Calculations with r2SCAN+D3(BJ) in GPAW 26.7.0 gave the volume per atom and density of the 9 crystals that contain gallium in this table. Unlike the other columns, the mean atomic mass comes from the formula, not from the calculations.

<table>
<tr><th>crystal</th><th>volume per atom (Å³)</th><th>density (g/cm³)</th><th>mean atomic mass (u)</th></tr>
<tr><td>GaInTe2 (P3m1)</td><td>32.82</td><td>5.6</td><td>110</td></tr>
<tr><td>GaSbTeSe2 (P3m1)</td><td>25.93</td><td>6.1</td><td>95</td></tr>
<tr><td>GaInSe2 (P3m1)</td><td>26.82</td><td>5.3</td><td>86</td></tr>
<tr><td>Ga3InSe4 (Cm)</td><td>25.77</td><td>5.2</td><td>80</td></tr>
<tr><td>Ga4TeSe2S (P3m1)</td><td>25.17</td><td>4.9</td><td>75</td></tr>
<tr><td>GaAs (Pa-3)</td><td>20.82</td><td>5.8</td><td>72</td></tr>
<tr><td>GaInS2 (P3m1)</td><td>23.77</td><td>4.3</td><td>62</td></tr>
<tr><td>ZnGa2S4 (I-42m)</td><td>20.45</td><td>3.9</td><td>48</td></tr>
<tr><td>GaInO3 (R3c)</td><td>10.98</td><td>7.0</td><td>47</td></tr>
</table>

- The mean atomic mass gives no clear guide to the density here.
- Of these, GaInO3 has the highest density (7.0 g/cm³) and ZnGa2S4 the lowest density (3.9 g/cm³).
- The density grows at every step along GaInS2 4.3 g/cm³, GaInSe2 5.3 g/cm³, GaInTe2 5.6 g/cm³, where one element moves down its group.
- Averaged over the 3 crystals that contain sulfur, the density is 4.4 g/cm³, against 5.8 g/cm³ for the others.